Below are calculated values of volume per atom and Poisson's ratio for 10 crystals of four elements. All calculations used PET-OMat-S in UPET.

| crystal | structure | volume per atom (Å³) | Poisson's ratio |
|---|---|---|---|
| Al4Co2CuPt | P1 | 13.14 | 0.298 |
| TiAlNiCu | P4mm | 13.29 | 0.394 |
| Si7GeSnC3 | Cm | 15.51 | 0.271 |
| Cu2B2Te3S | C2 | 19.74 | 0.262 |
| Zr2InCdNi | Cmmm | 19.99 | 0.298 |
| Si20Ge2SnPb | P1 | 21.88 | 0.230 |
| Zn4TeSe2S | P1 | 24.15 | 0.292 |
| Mg5ZnSe5S | Pm | 25.73 | 0.337 |
| Sn2Pb3Se2S3 | C2/m | 27.40 | 0.282 |
| MgZnHg3Te5 | Imm2 | 34.85 | 0.316 |

The extremes of volume per atom are 34.85 Å³ for MgZnHg3Te5 and 13.14 Å³ for Al4Co2CuPt. No clear relation between the Poisson's ratio and the volume per atom is apparent in these data. Averaged over the 3 crystals that contain zinc, the volume per atom is 28.24 Å³. Over the remaining crystals it is 18.71 Å³.